Computed change in volume per atom, distance to the site's neighbours and maximum gap near the Fermi level for scandium-doped crystals

Using r2SCAN+D3(BJ) in the unnamed plane-wave code, we calculated the change in volume per atom, distance to the site's neighbours and maximum gap near the Fermi level of 13 scandium-doped crystals, and the results are listed below.

\begin{tabular}{lrrrrr}
\hline
crystal & crystal structure & defect & change in volume (\%) & mean distance to neighbours (Å) & max. gap near the Fermi level (eV) \\
\hline
Sr2LaRuO6 & R-3 & Sc-doped, cell of 40 atoms & -4.2 & 2.1273 & 0.69 \\
SnS2 & P6\_3mc & Sc-doped, cell of 24 atoms & -2.5 & 2.5743 & 1.08 \\
SnSe2 & CdI2 type & Sc-doped, cell of 27 atoms & -2.2 & 2.7148 & 0.59 \\
ZrHf3Se3S5 & Cm & Sc-doped, cell of 24 atoms & -1.2 & 2.6074 & 0.63 \\
ThBaBr6 & Pmma & Sc-doped, cell of 32 atoms & -1.1 & 3.0040 & 2.43 \\
Ba2ZrO4 & I4/mmm & Sc-doped, cell of 35 atoms & -0.5 & 2.1075 & 3.74 \\
InSe & P-6m2 & Sc-doped, cell of 32 atoms & -0.1 & 2.6609 & 0.84 \\
ZrSO & P4/nmm & Sc-doped, cell of 24 atoms & -0.1 & 2.1610 & 1.34 \\
LiTaO3 & R3c & Sc-doped, cell of 70 atoms & 0.8 & 2.0706 & 3.70 \\
BaTiO3 & P4mm & Sc-doped, cell of 40 atoms & 1.4 & 2.1031 & 2.44 \\
GaSb & zinc blende & Sc-doped, cell of 32 atoms & 1.7 & 2.8000 & 0.71 \\
TiO2 & I4\_1/amd & Sc-doped, cell of 30 atoms & 1.8 & 2.0610 & 2.65 \\
MoSe2 & P6\_3/mmc & Sc-doped, cell of 24 atoms & 1.9 & 2.6024 & 0.46 \\
\hline
\end{tabular}

Knowing the change in volume per atom of a crystal in this set tells you little about its distance to the site's neighbours. At the top end of the change in volume per atom range sits Sc-doped MoSe2 with 1.9 %, and at the bottom end sits Sc-doped Sr2LaRuO6 with -4.2 %.